**Summary of c-axis product of resistivity and mean free path, c-axis Drude plasma energy and density for crystals of space group P3m1**

For 7 crystals of space group P3m1 we calculated the c-axis product of resistivity and mean free path, c-axis Drude plasma energy and density with PBEsol, running VASP 6.6.1, and the results are summarised below. The mean atomic mass column is derived from the formula and is not a result of the runs.

```
crystal   mean atomic mass (u)  c-axis product of resistivity and mean free path (×10⁻¹⁶ Ω m²)  c-axis Drude plasma energy (eV)  density (g/cm³)
TiTaMoP3                 69.61                                                           21.77                            2.355            7.806
Co2RhMo                  79.18                                                            8.51                            4.726           10.495
Hf2NbC2N                 81.32                                                           18.78                            4.042           11.672
NiAuSnBi                145.84                                                           15.20                            5.091           11.747
TaWN2                    98.20                                                           11.15                            3.634           13.306
Co2RhIr                 103.25                                                            7.19                            5.266           13.918
HfTa2CN2                 96.74                                                            7.35                            7.810           14.642
```

At the top end, HfTa2CN2 reaches a density of 14.642 g/cm³, and at the bottom end TiTaMoP3 has 7.806 g/cm³. Crystals with a higher c-axis Drude plasma energy tend to have a higher density as well. Compare Co2RhMo and TaWN2: 4.726 eV against 3.634 eV for the c-axis Drude plasma energy, but 10.495 g/cm³ against 13.306 g/cm³ for the density, so the density of Co2RhMo is lower despite its higher c-axis Drude plasma energy. Bear in mind that some of these crystals exist only on paper, and calculations of this kind do not tell us which can be made.